Crystals that contain manganese compared by elastic constant C11 and maximum zone-centre phonon frequency without LO shift

The table lists the elastic constant C11 and maximum zone-centre phonon frequency without LO shift of 11 crystals that contain manganese, calculated with PET-OMat-S in UPET 0.3.1. The mean atomic mass needs no calculation, since it follows from each formula.

| crystal | mean atomic mass (u) | C11 (GPa) | max. phonon at Γ, no LO shift (cm⁻¹) |
|---|---|---|---|
| MnNi5Pd6 (P4/mmm) | 82 | 285 | 260 |
| MnPt4 (I4/mmm) | 167 | 283 | 245 |
| MnCo8Ni (P3m1) | 59 | 282 | 275 |
| MnNi3Pt4 (P4mm) | 126 | 256 | 231 |
| MnCuPt (P3m1) | 105 | 206 | 251 |
| MnGa2SiO6 (P-6m2) | 32 | 191 | 856 |
| MnNi2Sb (Heusler) | 74 | 134 | 195 |
| LaMnCrGe2 (I-4m2) | 78 | 130 | 267 |
| MnAl9CdMo (P-6m2) | 42 | 124 | 380 |
| Mn4H5 (P-42m) | 25 | 79 | 1252 |
| MgMnAs2 (R3m) | 57 | 66 | 273 |

The highest elastic constant C11 belongs to MnNi5Pd6 with 285 GPa, the lowest elastic constant C11 to MgMnAs2 with 66 GPa. Mean atomic mass and elastic constant C11 mostly change together, with higher mean atomic masses going along with higher elastic constants C11. Compare MnNi3Pt4 and MnNi5Pd6. With 126 u, the mean atomic mass of MnNi3Pt4 is higher than the 82 u of MnNi5Pd6, yet its elastic constant C11, 256 GPa, is lower than 285 GPa.